Table of energy above the bulk and mean nearest-neighbour distance for single layers

This table contains 9 single layers. Their energy above the bulk and mean nearest-neighbour distance were not taken from experiment but calculated with PET-OMAD-S+D3(BJ) in UPET 0.3.1.

| crystal | energy above the bulk (J/m²) | mean nearest-neighbour distance (Å) |
|---|---|---|
| ZnGa2S4 | 0.422 | 2.261 |
| Sb2S3 | 0.573 | 2.681 |
| Bi2Sb2Te2SeS3 | 0.620 | 2.759 |
| Sb4Te3S3 | 0.674 | 2.727 |
| BiSb3Te4Se2 | 0.710 | 2.947 |
| BiSb3Te6 | 0.773 | 2.983 |
| Mo2SeS3 | 0.853 | 2.401 |
| Mo5Te3Se7 | 0.893 | 2.544 |
| Bi2S2O | 0.917 | 2.474 |

When the crystals are ordered by energy above the bulk, the values of the mean nearest-neighbour distance show no clear trend. Of all entries, Bi2S2O has the highest energy above the bulk, at 0.917 J/m², and ZnGa2S4 the lowest, at 0.422 J/m².